## Calculated minimum direct gap, electron affinity and ionisation energy of films with (100) faces

Listed below are 9 films with (100) faces together with their minimum direct gap, electron affinity and ionisation energy. These values were obtained from PW91 calculations in SIESTA. Prior to these calculations, all structures were relaxed with PBE.

```
crystal         crystal structure    film  minimum direct gap (eV)  electron affinity (eV)  ionisation energy (eV)
BaLi2Si(100)                 Pmmn   4.7 Å                      0.9                    1.28                    1.72
Mg5ZnO6(100)                 C2/m   4.5 Å                      0.6                    3.06                    3.61
Mg2SiSnN4(100)                I-4   4.7 Å                      0.9                    3.55                    4.28
GaCuS2(100)                Pmn2_1   3.8 Å                      1.3                    3.96                    5.29
GaTlTeSe(100)              P4/mbm   8.5 Å                      1.0                    4.66                    5.47
CsClO3(100)                Pmn2_1   9.8 Å                      5.2                    0.76                    5.94
Ga2InN3(100)               Cmc2_1  15.0 Å                      1.1                    4.90                    6.03
Ga2O3(100)                   C2/m  18.2 Å                      1.9                    5.19                    7.07
KAlF4(100)                  I-4m2  18.3 Å                      6.1                    2.73                    8.83
```

In general, crystals with a higher ionisation energy also have a larger minimum direct gap, although the relation is not strict. The tendency is not followed by Mg5ZnO6(100) and BaLi2Si(100). Here Mg5ZnO6(100) has the higher ionisation energy, 3.61 eV compared with 1.72 eV, while its minimum direct gap of 0.6 eV is smaller than the value of 0.9 eV for BaLi2Si(100). A close match in ionisation energy does not imply a close match in minimum direct gap. The ionisation energy of CsClO3(100) is 5.94 eV and that of Ga2InN3(100) is 6.03 eV, while the corresponding minimum direct gaps are 5.2 eV and 1.1 eV.